### Table of volume per atom and effective hole mass for crystals that contain phosphorus

Using VASP and PBEsol, the volume per atom and effective hole mass were calculated for 12 crystals that contain phosphorus, as listed in the table below. The mean atomic mass in the table is not a calculated result. It follows directly from the formula.

| crystal | structure | volume per atom (Å³) | mean atomic mass (u) | hole mass (mₑ) |
|---|---|---|---|---|
| CaP2C | R-3m | 26.3 | 29 | 0.21 |
| AlIn4AsP4 | Imm2 | 24.8 | 69 | 0.14 |
| Al4SbAsP2 | I-4 | 23.0 | 46 | 0.37 |
| Al2GaInAs2P2 | Cm | 22.7 | 56 | 0.26 |
| Al5SbAsP3 | Pm | 22.5 | 42 | 0.34 |
| Al3GaIn3P7 | R3m | 22.5 | 51 | 0.29 |
| Cd2Si2AsP3 | C2 | 21.6 | 56 | 0.22 |
| Ga4InAsP4 | I-4 | 21.6 | 59 | 0.17 |
| Al7As3P4 | Cm | 21.5 | 38 | 0.30 |
| AlGa2P3 | Imm2 | 20.2 | 43 | 0.25 |
| Pt4SbP7 | R3 | 16.3 | 93 | 0.21 |
| Li3P | Fm-3m | 12.8 | 13 | 0.41 |

Sorting the crystals by effective hole mass does not bring any clear order into the volume per atom. Looking at the volume per atom, Li3P is at the low end of the table with 12.8 Å³ and CaP2C at the high end with 26.3 Å³.